# Computed values: surface energy, mean nearest-neighbour distance and work function of films with (100) faces that contain germanium

In this example, GPAW 26.7.0 and PBE were used to calculate the surface energy, mean nearest-neighbour distance and work function for 17 films with (100) faces that contain germanium, and the results are collected in the table below.

```
crystal,crystal structure,film,surface energy (J/m²),mean nearest-neighbour distance (Å),work function (eV)
NiPtGe(100),I-4m2,3.9 Å,1.29,2.3821,4.925
Si2GeSnC2(100),I-4m2,5.3 Å,1.29,2.0328,4.906
Si2Ge2SnC(100),Imm2,5.8 Å,1.02,2.1123,4.735
Ni2SiGe(100),Pmn2_1,3.4 Å,1.49,2.2289,4.614
PdPtGe2(100),Pmn2_1,7.4 Å,1.12,2.4938,4.589
Ru2SiGe(100),P2_1,4.8 Å,1.65,2.4388,4.530
Co3PdGe4(100),C2/m,5.8 Å,1.74,2.3768,4.525
Co2SiGe(100),P2_1,18.1 Å,1.45,2.3423,4.511
NiPdSiGe(100),Pmn2_1,6.8 Å,1.30,2.3436,4.479
WMoSi2Ge2(100),C2/m,16.2 Å,1.85,2.6259,4.466
NiPdGe2(100),Pmn2_1,7.1 Å,1.18,2.3902,4.434
HfPtGe2(100),Pmn2_1,7.7 Å,1.33,2.6158,4.357
TiVSi3Ge(100),C2,8.3 Å,1.73,2.5078,4.285
LiBe2GePb(100),P4/nmm,3.9 Å,0.46,2.3979,4.213
Mg6SiGeSn(100),Imm2,6.9 Å,0.74,2.7555,4.093
TiSiGe(100),Fdd2,3.7 Å,1.56,2.5060,3.966
NaAlGe(100),P4/nmm,8.4 Å,0.55,2.7573,3.252
```

- A quick scan shows that the work function ranges from 3.252 eV for NaAlGe(100) up to 4.925 eV for NiPtGe(100).
- As a general pattern, the mean nearest-neighbour distance tends to be smaller where the work function is larger. Some crystals may not follow it.
- Exceptions do occur, such as PdPtGe2(100) compared with NiPdSiGe(100). With 4.589 eV against 4.479 eV, PdPtGe2(100) has the larger work function, but its mean nearest-neighbour distance (2.4938 Å) is larger than that of NiPdSiGe(100) (2.3436 Å).